I used UPET with PET-OMAD-S to calculate the defect formation energy and outward shift of the neighbours of 14 point defects in crystals that contain aluminium. The table collects the results.

```
crystal      crystal structure                                                                  defect  defect formation energy (eV)  mean outward shift of neighbours (Å)
Al5Rh                     Amm2                       Rh-on-Al antisite (site 3 of 5), cell of 36 atoms                          -2.4                                 -0.02
Al4RhRu3                 Im-3m                                            Al vacancy, cell of 31 atoms                           4.5                                 -0.01
Al2Cu                CdI2 type                                     Cu-on-Al antisite, cell of 27 atoms                          -0.3                                 -0.04
Al3InHg2Se8                 C2                              Se vacancy (site 1 of 4), cell of 27 atoms                           2.2                                 -0.32
ZrHfAl4C5                  R3m                       Hf-on-Al antisite (site 2 of 4), cell of 33 atoms                          -0.3                                  0.08
Al5Cu4Ag                    Cm       Ag-on-Cu antisite (next to 2 Ag, 7 Al and 3 Cu), cell of 30 atoms                           0.5                                  0.05
Al3Pt2                   P-3m1                      Pt-on-Al antisite (11-fold site), cell of 45 atoms                          -0.4                                 -0.02
AlGa7Au4                  Amm2                      Ga-on-Au antisite (next to 8 Ga), cell of 24 atoms                           0.8                                  0.01
NbAlRu2                Heusler                                     Ru-on-Al antisite, cell of 32 atoms                           3.4                                  0.04
Al6Sb2AsP3                  C2                                      P-on-Sb antisite, cell of 36 atoms                          -1.0                                 -0.20
AlRu                      R-3m     Al vacancy, +1% biaxial strain in the (111) plane, cell of 31 atoms                           3.4                                 -0.04
MgAlB4                    Immm                                            Al vacancy, cell of 23 atoms                           1.8                                  0.02
AlAg                   WC type                                     Ag-on-Al antisite, cell of 36 atoms                          -0.1                                  0.01
Al2Mo                   P4/mmm  Al vacancy, +0.75% biaxial strain in the (001) plane, cell of 47 atoms                           3.6                                 -0.01
```

- The defect formation energy and the outward shift of the neighbours do not appear to be related in any clear way here.
- Of the crystals listed, the Al vacancy in Al4RhRu3 has the highest defect formation energy (4.5 eV) and the Rh-on-Al antisite in Al5Rh the lowest defect formation energy (-2.4 eV).
- A mean defect formation energy of 3.8 eV is found for the 3 crystals that contain ruthenium, against 0.4 eV for the remaining ones.

All defects are treated as neutral. Their energies refer to exchange of atoms with the pure elements.